### Calculated formation energy, volume per atom and density for crystals that contain gallium

Below are the formation energy, volume per atom and density for 12 crystals that contain gallium. All values were calculated with PET-OMat-S+D3(BJ) using UPET 0.3.1.

```
crystal        structure  formation energy (eV/atom)  volume per atom (Å³)  density (g/cm³)
Al3Ga2InP6            Cm                     -0.4489                21.002              3.4
AlGa2As2P           Imm2                     -0.3731                21.928              4.4
Al2Ga4Se3S3           Cm                     -0.7012                22.984              4.0
Ga2SeS            P6_3mc                     -0.6285                23.043              4.5
GaCl3               C2/m                     -1.3664                23.311              3.1
Al2GaSe2S             Cm                     -0.6882                23.479              3.7
GaIn3SeS3             Pm                     -0.5830                25.741              4.8
Ga6In6TeSe5S6       P31m                     -0.5193                25.780              4.9
GaInSe2             P3m1                     -0.5036                26.871              5.3
GaInSe2           P6_3mc                     -0.4984                26.959              5.3
Ga2TeSe              R3m                     -0.4090                26.986              5.3
GaBiTe2Se            R3m                     -0.2413                27.988              7.3
```

For the density, the extremes are GaBiTe2Se at 7.3 g/cm³ and GaCl3 at 3.1 g/cm³. On the whole, the volume per atom is larger where the density is higher.

The tendency does not hold for AlGa2As2P and GaCl3: AlGa2As2P has the higher density, 4.4 g/cm³ against 3.1 g/cm³, but a smaller volume per atom, 21.928 Å³ against 23.311 Å³. Dividing the mean atomic mass by the volume per atom gives the density. If the mass is in u and the volume in Å³, the factor 1.6605 turns this into g/cm³. For the 3 crystals that contain tellurium, the density averages 5.8 g/cm³. The other crystals average 4.3 g/cm³.